Calculated values only: formation energy and lattice parameter a of 7 crystals of space group Pmc2_1 that contain bismuth, obtained with VASP 6.6.1 at the PBEsol level. Mean atomic mass follows from the chemical formula alone and is given for comparison.

| crystal | formation energy (eV/atom) | mean atomic mass (u) | a (Å) |
|---|---|---|---|
| AgBiAsI | 0.152 | 129.67 | 3.668 |
| Cd2AgBiO4 | -0.804 | 75.71 | 3.443 |
| Zn2AgBiO4 | -0.892 | 63.95 | 3.061 |
| Mg2AgBiO4 | -1.537 | 53.68 | 3.085 |
| AlGaBi2 | 0.096 | 128.67 | 4.475 |
| GaNi2Bi | -0.106 | 99.02 | 3.700 |
| Ca2AgBiO4 | -1.766 | 57.63 | 3.328 |

In general, mean atomic mass and lattice parameter a go up together here, with a few departures. Not every pair fits. AgBiAsI has 129.67 u for the mean atomic mass and AlGaBi2 has 128.67 u, but the lattice parameter a of AgBiAsI (3.668 Å) is smaller than that of AlGaBi2 (4.475 Å). Between Zn2AgBiO4 (3.061 Å) and AlGaBi2 (4.475 Å) lies the whole spread of lattice parameter a in this table. The mean atomic mass hardly separates AgBiAsI (129.67 u) from AlGaBi2 (128.67 u), yet the lattice parameter a does: 3.668 Å against 4.475 Å. The 4 crystals that contain oxygen have a mean lattice parameter a of 3.229 Å. The others average 3.948 Å. Calculations of this kind do not show whether all of these crystals can be made. Some exist only on paper.